Crystals of space group P-43m: density, lattice parameter a and band gap

This table lists the density, lattice parameter a and band gap of 6 crystals of space group P-43m, as calculated with N12 in VASP.

```
crystal	density (g/cm³)	a (Å)	band gap (eV)
BeCu3Te4	6.181	5.7565	0.000
CuBC4N4	1.907	5.3759	3.452
BeCu3S4	4.217	5.0542	0.000
AlIn3N4	6.395	4.8059	0.656
Al3InN4	4.643	4.4823	2.672
BeCu3O4	5.569	4.2838	0.000
```

With 5.7565 Å, BeCu3Te4 has the largest lattice parameter a listed, while BeCu3O4 has the smallest at 4.2838 Å. Density shows no clear dependence on lattice parameter a here.